I used VASP with PBEsol to calculate the net spin moment per atom and ionisation energy of 10 films that contain sodium. The table collects the results.

| crystal | crystal structure | film | net moment per atom (μB) | ionisation energy (eV) |
|---|---|---|---|---|
| Cs2NaFeF6(110) | Fm-3m | 9.2 Å | 0.500 | 5.81 |
| NaPrS2(11-20) | R-3m | 6.1 Å | 0.500 | 3.20 |
| NaCrS2(11-20) | R-3m | 7.1 Å | 0.750 | 3.97 |
| NaGdSeS(11-20) | R3m | 6.1 Å | 1.750 | 4.36 |
| Na2CuF4(010) | P2_1/c | 9.2 Å | 0.143 | 5.43 |
| Na2LiNi3O6(001) | P-1 | 6.2 Å | 0.250 | 3.47 |
| NaNiO2(100) | C2/m | 5.0 Å | 0.250 | 6.47 |
| NaMoF6(001) | Fm-3m | 4.2 Å | 0.125 | 5.22 |
| NaCoF4(010) | Cmmm | 7.1 Å | 0.667 | 7.50 |
| Na2CeYSe4(010) | C2/m | 4.2 Å | 0.125 | 3.30 |

The 3 crystals that contain sulfur have a mean net spin moment per atom of 1.000 μB, the others one of 0.294 μB. In these data the net spin moment per atom shows no clear dependence on the ionisation energy.